Density, formation energy and volume per atom of crystals that contain magnesium

For 9 crystals that contain magnesium, the density, formation energy and volume per atom were obtained from SevenNet-l3i5 calculations carried out in SevenNet, and the results are compiled below.

| crystal | density (g/cm³) | formation energy (eV/atom) | volume per atom (Å³) |
|---|---|---|---|
| Mg3As2 (P-3m1) | 3.4 | -0.61 | 21.60 |
| MgZn3S4 (P3m1) | 3.5 | -0.96 | 20.94 |
| MgZnO2 (Cm) | 4.1 | -2.04 | 12.33 |
| MgGeP2 (I-42d) | 2.9 | -0.32 | 22.58 |
| Mg2Ti3O8 (P6_3mc) | 3.7 | -2.94 | 11.20 |
| MgGeP2 (R-3m) | 3.7 | -0.12 | 17.64 |
| Mg2Cu2SeS3 (P3m1) | 3.4 | -0.73 | 21.13 |
| Mg4Cu3O7 (R-3m) | 5.0 | -1.69 | 9.58 |
| MgSiAs2 (Pna2_1) | 3.5 | -0.32 | 24.23 |

Among the crystals listed, MgGeP2 (R-3m) exhibits the highest formation energy, at -0.12 eV/atom, while Mg2Ti3O8 exhibits the lowest, at -2.94 eV/atom. A larger volume per atom is generally accompanied by a higher formation energy, although the trend is not strict. An exception is provided by Mg3As2 and MgGeP2 (R-3m): Mg3As2 has the larger volume per atom (21.60 Å³ against 17.64 Å³), yet its formation energy is lower (-0.61 eV/atom against -0.12 eV/atom). For the 3 crystals that contain oxygen, the formation energy averages -2.22 eV/atom, against -0.51 eV/atom for all other entries.